This table contains 12 crystals of four elements. For each, the elastic constant C44, maximum zone-centre phonon frequency without LO shift, shear modulus and Debye temperature were calculated with Stillinger-Weber in LAMMPS.

| crystal | structure | C44 (GPa) | max. phonon at Γ, no LO shift (cm⁻¹) | shear modulus (GPa) | elastic Debye temperature (K) |
|---|---|---|---|---|---|
| ZnCd5SeS5 | P31m | 37.33 | 418 | 40 | 323 |
| Zn6Te3SeS2 | P31m | 28.21 | 412 | 35 | 300 |
| Cd3HgSeS3 | P3m1 | 31.24 | 368 | 34 | 273 |
| Cd5HgSe4S2 | P3m1 | 28.69 | 366 | 32 | 256 |
| Zn2Cd5Se6S | R3m | 26.75 | 365 | 31 | 268 |
| Cd5Te2SeS2 | R3m | 25.65 | 355 | 27 | 237 |
| Cd6Te3Se2S | P3m1 | 23.45 | 341 | 25 | 222 |
| Zn4Cd4Te5S3 | P3m1 | 23.19 | 438 | 24 | 234 |
| Zn5CdTe5S | P3m1 | 21.49 | 391 | 22 | 222 |
| Cd3Hg2Te3Se2 | R3m | 17.95 | 239 | 20 | 181 |
| Cd2Hg2Te3Se | R3m | 16.33 | 219 | 18 | 169 |
| Hg3TeSeS | P3m1 | 16.25 | 331 | 17 | 157 |

- As a tendency, the crystals with the higher Debye temperatures also have the higher shear moduli.
- Zn2Cd5Se6S and Cd5HgSe4S2 depart from this tendency. The Debye temperature of Zn2Cd5Se6S is higher (268 K against 256 K), but its shear modulus is lower (31 GPa against 32 GPa).
- A mean Debye temperature of 215 K is found for the 8 crystals that contain tellurium, compared with 280 K for the rest.

Calculations of this kind do not show whether all of these crystals can be made. Some exist only on paper.